Crystals of space group Pnma that contain selenium: calculated band gap and lattice parameter b

Using CP2K, I obtained the band gap and lattice parameter b of 10 crystals of space group Pnma that contain selenium at the LDA level. These calculated values are listed in the table.

```
crystal  band gap (eV)   b (Å)
As2Se3            0.45  3.7065
CuPSe             0.00  3.7186
FeSe              0.00  3.4780
GaSbSe3           0.56  3.9292
SbAsSe3           0.21  3.8235
Bi2Se3            0.81  4.0902
In2Se3            0.66  3.9046
BiSbSe3           0.78  4.0308
ScSbSe3           0.90  3.9275
TiSe              0.00  3.4000
```

As a rule, though not without exception, a crystal with a larger band gap also has a larger lattice parameter b here. I find a departure from this tendency in ScSbSe3 and BiSbSe3. The band gap is 0.90 eV for ScSbSe3 and 0.78 eV for BiSbSe3, so it is larger for ScSbSe3, yet the lattice parameter b of ScSbSe3, 3.9275 Å, is smaller than the 4.0308 Å of BiSbSe3.